The values in the following table are the lattice parameter a, minimum optical phonon frequency and longitudinal speed of sound of 9 crystals of space group F-43m. I obtained them from LDA calculations carried out in GPAW.

| crystal | a (Å) | min. optical phonon at Γ (cm⁻¹) | longitudinal speed of sound (km/s) |
|---|---|---|---|
| TaNbW2 | 6.36 | 165.61 | 4.8 |
| LiMgRhSn | 6.28 | 152.28 | 5.0 |
| TiTaRuW | 6.20 | 161.98 | 5.2 |
| TaRuW2 | 6.25 | 131.67 | 5.2 |
| TaW2Mo | 6.30 | 173.58 | 5.3 |
| TaNbRuW | 6.28 | 148.78 | 5.4 |
| TaRuWMo | 6.23 | 122.79 | 5.5 |
| TaMnAlIr | 6.01 | 167.57 | 5.6 |
| Fe2CoGe | 5.58 | 223.78 | 6.2 |

The longitudinal speed of sound ranges from 4.8 km/s for TaNbW2 to 6.2 km/s for Fe2CoGe. On the whole, the longitudinal speed of sound is lower where the lattice parameter a is larger. The longitudinal speed of sound of TaNbRuW is higher than that of TiTaRuW (5.4 km/s against 5.2 km/s), even though TaNbRuW has the larger lattice parameter a (6.28 Å against 6.20 Å). I compared the 6 crystals that contain tungsten with the remainder. Their mean longitudinal speed of sound is 5.2 km/s, that of the others 5.6 km/s.